For 12 crystals that contain nitrogen, the table gives the mean nearest-neighbour distance and density. These are calculated values, obtained with PET-MAD-S 1.6 in UPET. The column with the mean atomic mass needs no calculation, since it follows from the formula.

| crystal | structure | mean atomic mass (u) | mean nearest-neighbour distance (Å) | density (g/cm³) |
|---|---|---|---|---|
| HfSi5N8 | I-4 | 30.78 | 1.7536 | 4.891 |
| ZrHf3CN3 | R3m | 85.09 | 2.2703 | 11.775 |
| Al2Ga5InN8 | Cm | 39.34 | 1.9269 | 5.627 |
| Hf3NbC2N2 | Cm | 85.05 | 2.2483 | 11.929 |
| Hf2TiMoN2 | Amm2 | 88.14 | 2.0912 | 10.717 |
| SrHgN | P4_2/mmc | 100.74 | 2.3573 | 7.787 |
| HfTi2NbN4 | P4mm | 52.89 | 2.1157 | 8.373 |
| MgAgN | Pnma | 48.73 | 2.2323 | 6.112 |
| YSc5N6 | P2/m | 33.14 | 2.2441 | 4.650 |
| AlB5N6 | R3 | 13.76 | 1.5905 | 3.468 |
| InBSbN | P3m1 | 65.35 | 1.8884 | 6.242 |
| Al4AsN3 | Cm | 28.11 | 1.9687 | 3.593 |

- Of all the crystals listed, SrHgN has the largest mean nearest-neighbour distance (2.3573 Å) and AlB5N6 the smallest (1.5905 Å).
- There is a tendency for the mean nearest-neighbour distance and the mean atomic mass to rise together, so a larger mean nearest-neighbour distance usually comes with a higher mean atomic mass.
- Compare YSc5N6 and InBSbN. The mean nearest-neighbour distance is larger for YSc5N6 (2.2441 Å against 1.8884 Å), but the mean atomic mass of YSc5N6 is lower (33.14 u against 65.35 u), contrary to the trend.
- Hf3NbC2N2 and Hf2TiMoN2 also go against the tendency. The mean nearest-neighbour distance of Hf3NbC2N2 is larger (2.2483 Å against 2.0912 Å), but its mean atomic mass (85.05 u) is lower than that of Hf2TiMoN2 (88.14 u).
- With almost equal mean nearest-neighbour distance (2.2703 Å for ZrHf3CN3, 2.2441 Å for YSc5N6), these two still differ clearly in mean atomic mass: 85.09 u against 33.14 u.